For 8 silicon vacancies, the gap between filled and empty levels and maximum atomic spin moment were calculated with HSE06 using the unnamed plane-wave code. The results are given below. All structures were relaxed with PBE before these calculations.

| crystal | crystal structure | defect | gap between filled and empty levels (eV) | max. spin moment of an atom (μB) |
|---|---|---|---|---|
| Si3SnO8 | Immm | Si vacancy (4-fold site), cell of 35 atoms | 0.000 | 0.446 |
| SnSiO4 | P-42_1m | Si vacancy, cell of 23 atoms | 0.370 | 0.626 |
| Si2GeSnO8 | Cmmm | Si vacancy, cell of 23 atoms | 0.450 | 0.682 |
| Si3Ge3N8 | Pm | Si vacancy (site 1 of 3), cell of 27 atoms | 0.605 | 0.467 |
| Si2GeN4 | I-42d | Si vacancy, cell of 27 atoms | 1.510 | 0.524 |
| ZrHfSi2O8 | I-4 | Si vacancy (site 2 of 2), cell of 59 atoms | 2.544 | 0.758 |
| Si2GeO6 | C2 | Si vacancy, cell of 35 atoms | 2.753 | 0.842 |
| SiO2 | C222_1 | Si vacancy, cell of 35 atoms | 2.986 | 0.751 |

At 0.842 μB, the maximum atomic spin moment of the Si vacancy in Si2GeO6 is the largest in the set. That of the Si vacancy in Si3SnO8, 0.446 μB, is the smallest. Crystals with a larger maximum atomic spin moment tend to have a larger gap between filled and empty levels. The tendency does not hold for the Si vacancy in SnSiO4 and the Si vacancy in Si3Ge3N8. Although the Si vacancy in SnSiO4 has the larger maximum atomic spin moment, 0.626 μB compared with 0.467 μB, its gap between filled and empty levels of 0.370 eV is smaller than the 0.605 eV of the Si vacancy in Si3Ge3N8.